## Computed volume per atom and band gap on the k-point mesh of crystals that contain fluorine

Here we have 8 crystals that contain fluorine. Their volume per atom and band gap on the k-point mesh were computed with PBE+U, using VASP 6.6.1. A gap below 0.1 eV counts as zero.

```
crystal             volume per atom (Å³)  gap on the k-point mesh (eV)
BaSrNiF6 (Aea2)                     16.8                           3.9
NaVAg2F8 (Cmcm)                     15.9                           0.1
TlFeOF3 (P2_1)                      14.8                           0.0
Mn2Sn4O9F2 (C2/m)                   14.3                           0.7
Na3NiF6 (P2_1/c)                    12.7                           2.6
Ca2Mn2Ni5F18 (P-1)                  12.6                           4.2
LiZnFeF6 (P-31c)                    11.3                           3.8
LiNi3O2F6 (P2_1/c)                  10.7                           0.0
```

In this table, the band gap on the k-point mesh and the volume per atom show no clear relation to each other.